Current results on mean nearest-neighbour distance and density for crystals that contain germanium

I have now computed mean nearest-neighbour distance and density for 10 crystals that contain germanium with rev-vdW-DF2, running VASP, and the results are collected in the following table. The mean atomic mass in the table is not a calculated result. It follows directly from the formula of each crystal.

```
crystal     structure  mean atomic mass (u)  mean nearest-neighbour distance (Å)  density (g/cm³)
ScGaGe2Te5       P3m1                  99.8                                2.849             5.95
GeSnTeS          Amm2                  87.8                                2.678             5.62
GeSnO2           Pma2                  55.8                                1.994             5.55
GeBi2Sb2S7       P3m1                  79.9                                2.731             5.46
GeSnO2           Pnma                  55.8                                1.995             5.60
Cu2GeSnO4        P4mm                  47.8                                1.995             5.64
ScGaGe2Se5       P3m1                  72.8                                2.676             5.31
GeSeS            P3m1                  61.2                                2.494             4.76
CaGeCS           Pmm2                  39.2                                2.196             3.29
In4GeTe6S       P-3m1                 110.8                                2.911             6.28
```

The mean nearest-neighbour distance ranges from 1.994 Å for GeSnO2 (Pma2) to 2.911 Å for In4GeTe6S. Broadly, a crystal with a larger mean nearest-neighbour distance also has a higher mean atomic mass in these results. I note an exception in CaGeCS compared with GeSnO2 (Pma2): its mean nearest-neighbour distance is larger (2.196 Å versus 1.994 Å), while its mean atomic mass is lower (39.2 u versus 55.8 u).